### Lattice parameter a and longitudinal speed of sound calculated for crystals of space group Pm-3m

Using the unnamed code with HSE06, we calculated the lattice parameter a and longitudinal speed of sound of 10 crystals of space group Pm-3m. The table summarizes the values.

```
crystal   a (Å)  longitudinal speed of sound (km/s)
La3YO     5.196                                3.82
Y3ZnN     4.773                                5.74
Y3AlO     4.713                                5.70
CdPb3Se4  6.064                                3.40
Sc3CuO    4.338                                7.06
Ta3NbB4   4.580                                6.43
Y3CdN     4.824                                5.53
Ba3GaO    5.440                                3.26
MgSc3O    4.476                                7.54
ZrV3C4    4.275                                9.67
```

The longitudinal speed of sound and the lattice parameter a mostly move in opposite directions. A crystal with a higher longitudinal speed of sound usually has a smaller lattice parameter a. One exception: Y3ZnN has a higher longitudinal speed of sound than Y3AlO (5.74 km/s against 5.70 km/s), while the lattice parameter a of Y3ZnN is larger (4.773 Å against 4.713 Å). The highest longitudinal speed of sound in the table belongs to ZrV3C4 (9.67 km/s), and the lowest belongs to Ba3GaO (3.26 km/s).